For 14 crystals that contain aluminium we calculated the minimum direct gap and volume per atom with LDA in SIESTA. The values are set out in the following table. Mean atomic masses are taken from the formulae rather than from the calculations.

```
crystal      structure  minimum direct gap (eV)  mean atomic mass (u)  volume per atom (Å³)
Ba2TaAlO6        Fm-3m                    3.577                  57.9                 12.26
AlGa2BN4            Pm                    2.624                  29.2                  9.44
Al2GaInN4           Cm                    1.967                  36.8                 11.67
Al4As3P             Cm                    1.758                  45.5                 21.93
Al2GaInN4         P2/m                    1.557                  36.8                  9.55
Sc2AlN3           C2/c                    1.411                  26.5                 10.08
AlCuBr4           C2/m                    1.380                  68.4                 23.24
AlGa3As2P2          Cm                    1.283                  56.0                 21.27
AlB2PN2          I-4m2                    1.167                  17.9                  9.12
Al2Ga5InSe8       P3m1                    0.816                  71.8                 24.08
Al2SbAs           P3m1                    0.483                  62.7                 25.65
AlIn3N4           P3m1                    0.422                  53.4                 14.05
AlIn3As4          Pmm2                    0.231                  83.9                 26.23
AlInSbP            R3m                    0.199                  73.6                 26.82
```

Crystals whose volume per atom is larger mostly show a higher mean atomic mass as well. This does not hold for every pair. Al4As3P has the larger volume per atom (21.93 Å³ against 12.26 Å³ for Ba2TaAlO6), yet its mean atomic mass is lower: 45.5 u against 57.9 u. The 6 crystals that contain nitrogen have a mean volume per atom of 10.65 Å³, against 22.68 Å³ for the remainder.